The outward shift of the neighbours and density of states near the Fermi level of 15 point defects in crystals that contain iridium follow, all computed in VASP with PBE.

| crystal | crystal structure | defect | mean outward shift of neighbours (Å) | DOS within 0.4 eV of the Fermi level (states/eV per atom) |
|---|---|---|---|---|
| IrTe2 | Pa-3 | Te-on-Ir antisite, cell of 24 atoms | 0.23 | 0.6 |
| Al4RhIr | I4/mmm | Rh vacancy, cell of 23 atoms | -0.02 | 0.4 |
| Al2PtIr | P4/mmm | Al vacancy, cell of 31 atoms | -0.02 | 0.2 |
| Al6Co2Ni3Ir | I4/mmm | Al vacancy (14-fold site), cell of 23 atoms | -0.03 | 0.5 |
| IrRu | P4/mmm | Ru-on-Ir antisite, cell of 32 atoms | -0.01 | 1.0 |
| Ti3Ir | Pm-3n | Ir vacancy, cell of 31 atoms | 0.06 | 1.4 |
| NiIrSi2 | Pmn2_1 | Si vacancy (site 2 of 2), cell of 31 atoms | -0.02 | 0.3 |
| TiIrO4 | I-4m2 | Ir-on-Ti antisite, cell of 30 atoms | 0.02 | 0.5 |
| ZnIr2Si2 | P-3m1 | Si vacancy, cell of 29 atoms | 0.35 | 0.4 |
| La2Ir2I | P6_3/mmc | I vacancy, cell of 29 atoms | -0.02 | 0.7 |
| Ti3IrSi4 | Pmc2_1 | Ti vacancy (site 3 of 3), cell of 31 atoms | -0.12 | 0.6 |
| Sc4Ir7Si6 | Im-3m | Ir vacancy (6-fold site), cell of 33 atoms | 0.08 | 0.5 |
| SrIrO3 | Cmcm | Ir vacancy, cell of 29 atoms | 0.24 | 0.7 |
| Sc4Al2CuIr | R-3m | Al vacancy, +0.5% biaxial strain in the (0001) plane, cell of 31 atoms | -0.11 | 0.7 |
| CuPdIr2B2 | Cc | Ir-on-B antisite (next to 1 Cu, 4 Ir and 2 Pd), cell of 24 atoms | 0.22 | 0.5 |

Sorted by density of states near the Fermi level, the crystals show no clear pattern in outward shift of the neighbours.